## Mean nearest-neighbour distance and net spin moment per atom of single layers

The table below lists mean nearest-neighbour distance and net spin moment per atom for 17 single layers. All values are calculated, using PBEsol in the unnamed plane-wave code.

| crystal | mean nearest-neighbour distance (Å) | net moment per atom (μB) |
|---|---|---|
| LaCeTe6 | 3.150 | 0.08 |
| VWTe4 | 2.670 | 0.08 |
| CoPd5Br2 | 2.643 | 0.53 |
| TiBr3 | 2.551 | 0.25 |
| VCr2Te4Se2 | 2.522 | 0.51 |
| VSe2 | 2.457 | 0.14 |
| MnFeCl4 | 2.452 | 1.50 |
| Hf2TiMoS8 | 2.442 | 0.06 |
| NiHgCl4 | 2.419 | 0.33 |
| VW2Se3S3 | 2.404 | 0.06 |
| ZnFePBr | 2.369 | 0.71 |
| Mn2NiPtCl8 | 2.350 | 0.98 |
| Ga2Ni2S4Br3Cl | 2.336 | 0.01 |
| GaNiS2Cl2 | 2.294 | 0.01 |
| Cr2BrClO2 | 2.102 | 1.00 |
| MnFeF4 | 2.082 | 1.50 |
| CoNiO4 | 1.854 | 0.17 |

Of these crystals, 3 contain manganese. Their mean net spin moment per atom is 1.33 μB, against 0.28 μB for the rest. I looked for a relation between net spin moment per atom and mean nearest-neighbour distance. In this table there isn't a clear one.